Below you find the gap between filled and empty levels and maximum atomic spin moment of 8 boron-doped crystals. None of these values were measured. They were calculated with r2SCAN in VASP. The structures used here were not relaxed with the same method. They were relaxed beforehand with PBEsol.

```json
[
  {"crystal": "LuNbSi2O8", "crystal structure": "I-4m2", "defect": "B-doped, cell of 36 atoms", "gap between filled and empty levels (eV)": 0.163, "max. spin moment of an atom (μB)": 0.19},
  {"crystal": "SiO2", "crystal structure": "P3_221", "defect": "B-doped, cell of 27 atoms", "gap between filled and empty levels (eV)": 0.089, "max. spin moment of an atom (μB)": 0.23},
  {"crystal": "SiCO4", "crystal structure": "C222_1", "defect": "B-doped, cell of 24 atoms", "gap between filled and empty levels (eV)": 0.022, "max. spin moment of an atom (μB)": 0.16},
  {"crystal": "GeC3O8", "crystal structure": "C2", "defect": "B-doped, cell of 24 atoms", "gap between filled and empty levels (eV)": 0.019, "max. spin moment of an atom (μB)": 0.14},
  {"crystal": "NaBeSb", "crystal structure": "P6_3/mmc", "defect": "B-doped, −1.6% biaxial strain in the (0001) plane, cell of 24 atoms", "gap between filled and empty levels (eV)": 0.000, "max. spin moment of an atom (μB)": 0.25},
  {"crystal": "Si3GeO8", "crystal structure": "P-4", "defect": "B-doped, cell of 24 atoms", "gap between filled and empty levels (eV)": 0.000, "max. spin moment of an atom (μB)": 0.19},
  {"crystal": "TiC", "crystal structure": "zinc blende", "defect": "B-doped, cell of 32 atoms", "gap between filled and empty levels (eV)": 0.000, "max. spin moment of an atom (μB)": 0.21},
  {"crystal": "Ge3N4", "crystal structure": "I-43d", "defect": "B-doped, cell of 28 atoms", "gap between filled and empty levels (eV)": 0.000, "max. spin moment of an atom (μB)": 0.08}
]
```

The gap between filled and empty levels and the maximum atomic spin moment do not follow each other in any clear way. Knowing one does not tell you the other in this table. The maximum atomic spin moment is largest for B-doped NaBeSb. Its value is 0.25 μB. The maximum atomic spin moment is smallest for B-doped Ge3N4. Its value is 0.08 μB.